Using UPET 0.3.1, the Debye temperature and longitudinal speed of sound of the 16 crystals of space group P-3m1 collected in this table were computed with PET-OMat-S. The mean atomic mass is not a calculated result but follows directly from the chemical formula.

```
crystal,mean atomic mass (u),elastic Debye temperature (K),longitudinal speed of sound (km/s)
ZrV2N3,39,645,7.67
Mn2NiO3,36,552,6.78
La3ZnTl2,148,129,2.67
CoRu4,93,513,6.40
ZnFeTe2,94,243,3.69
CoPt2Si6,69,285,5.07
ScTiN2,30,879,9.65
NiCuRu4,88,445,5.84
Mg3P2,27,420,6.52
Cu2AuBi3,159,145,2.83
Sn3TeSe2,107,210,3.52
FeHgSb2,125,189,2.86
BaSr2Fe3O9,42,544,6.41
CrAgTe2,104,167,3.28
Ti3MoGe2,64,374,5.72
YScInN3,48,553,6.86
```

Moving to entries with a higher Debye temperature, one usually finds that the longitudinal speed of sound is higher as well. This does not hold for CoRu4 compared with Mg3P2. With a higher Debye temperature, 513 K versus 420 K, CoRu4 nonetheless has a lower longitudinal speed of sound, 6.40 km/s versus 6.52 km/s. On average, crystals that contain nitrogen (3 of them) show a longitudinal speed of sound of 8.06 km/s, and the others one of 4.74 km/s.